Table of shear modulus, density and Poisson's ratio for crystals that contain zinc

Calculations with PBEsol in the unnamed code yield the shear modulus, density and Poisson's ratio for 8 crystals that contain zinc. These values make up the table.

| crystal | structure | shear modulus (GPa) | density (g/cm³) | Poisson's ratio |
|---|---|---|---|---|
| MgHf4ZnI2N6 | I4/mmm | 61.6 | 9.22 | 0.286 |
| ZnGaCuIr | I-4m2 | 59.1 | 12.34 | 0.358 |
| NaZnP | P4/nmm | 28.5 | 3.60 | 0.254 |
| BaZnPdSb2 | P4/nmm | 26.9 | 7.53 | 0.323 |
| Zn3HgSeS3 | R3m | 26.6 | 5.55 | 0.332 |
| NaZnAs | P4/nmm | 23.6 | 4.53 | 0.264 |
| SrZn2Ag | P4/mmm | 18.4 | 6.53 | 0.335 |
| Ac2ZnPb | Heusler | 15.3 | 9.53 | 0.351 |

- The density ranges from 3.60 g/cm³ for NaZnP to 12.34 g/cm³ for ZnGaCuIr.
- Where the density is higher, the Poisson's ratio is usually higher too.
- The tendency does not hold for MgHf4ZnI2N6 and Zn3HgSeS3. Although the density is higher for MgHf4ZnI2N6, at 9.22 g/cm³ compared with 5.55 g/cm³, its Poisson's ratio of 0.286 is lower than the 0.332 of Zn3HgSeS3.

Calculations of this kind do not show whether all of these crystals can be made. Some of them exist only on paper.